## Densities of states near the Fermi level calculated for crystals of space group Pm

The 7 crystals of space group Pm in the table below were treated with MS2 in GPAW 26.7.0, and their calculated densities of states near the Fermi level are listed. The crystal structures used in these calculations had previously been relaxed with PBEsol. The column for mean atomic mass requires no calculation, since it is fixed by the formula of each crystal.

```
crystal     DOS within 0.2 eV of the Fermi level (states/eV per atom)  mean atomic mass (u)
Pt4SiGe3                                                         0.24                128.29
GeSnPb3C3                                                        0.17                106.12
HfCoIr2Si4                                                       0.35                 91.78
Ga3InAs2N2                                                       0.11                 62.73
Ni4SiGe3                                                         0.28                 60.09
Ni3PdSi3Ge                                                       0.26                 54.92
Si3GeSnC3                                                        0.18                 38.95
```

No clear relationship between the mean atomic mass and the density of states near the Fermi level is apparent in this table. Of the crystals considered, HfCoIr2Si4 has the highest density of states near the Fermi level, at 0.35 states/eV per atom, whereas Ga3InAs2N2, at 0.11 states/eV per atom, has the lowest.

The calculations say nothing about the synthesisability of these crystals, some of which have been proposed only on paper.